## Crystals of space group P-4m2 that contain selenium: volume per atom, minimum optical phonon frequency and density

Using the unnamed code with PBE, the volume per atom, minimum optical phonon frequency and density were calculated for 6 crystals of space group P-4m2 that contain selenium, and the results are collected below.

| crystal | volume per atom (Å³) | min. optical phonon at Γ (cm⁻¹) | density (g/cm³) |
|---|---|---|---|
| YNbSe2O2 | 19.2 | -103.7 | 5.346 |
| InCuSe2 | 25.4 | 52.3 | 5.490 |
| Zn2TeSe | 26.5 | 59.5 | 5.292 |
| Zn2SeS | 21.8 | 78.2 | 4.603 |
| HfTiSe4 | 22.8 | -86.5 | 6.579 |
| Zr2HfTiSe8 | 23.5 | -112.8 | 6.117 |

In general, the density is lower where the minimum optical phonon frequency is higher, although the trend is not strict. InCuSe2 and YNbSe2O2 run against this tendency. The minimum optical phonon frequency of InCuSe2 is higher (52.3 cm⁻¹ against -103.7 cm⁻¹), yet its density is higher (5.490 g/cm³ against 5.346 g/cm³). The highest minimum optical phonon frequency in the table belongs to Zn2SeS (78.2 cm⁻¹). The lowest belongs to Zr2HfTiSe8 (-112.8 cm⁻¹). The phonon frequencies are tabulated with imaginary values shown as negative numbers. Any negative entry therefore signals that the structure, as given, is not stable.